# Gap between filled and empty levels and outward shift of the neighbours, calculated for point defects in crystals that contain silicon

The table gives gap between filled and empty levels and outward shift of the neighbours for 6 point defects in crystals that contain silicon, calculated with PBEsol in Quantum ESPRESSO.

| crystal | crystal structure | defect | gap between filled and empty levels (eV) | mean outward shift of neighbours (Å) |
|---|---|---|---|---|
| Tl2SiF6 | Fm-3m | Tl vacancy, cell of 35 atoms | 0.02 | 0.253 |
| SiC | P6_3mc | Si-on-C antisite (site 1 of 2), cell of 32 atoms | 0.40 | 0.224 |
| Ge2SiN4 | Pm | N vacancy (site 5 of 8), cell of 27 atoms | 0.00 | 0.141 |
| Si2GeN4 | Pm | Si vacancy (site 3 of 4), cell of 27 atoms | 0.00 | 0.117 |
| Si7Ge | Cm | Ge-on-Si antisite (site 3 of 7), cell of 32 atoms | 0.46 | 0.035 |
| Si5Ge2 | R-3m | Ge vacancy (next to 1 Ge and 3 Si), cell of 41 atoms | 0.00 | -0.387 |

No clear link between outward shift of the neighbours and gap between filled and empty levels appears here.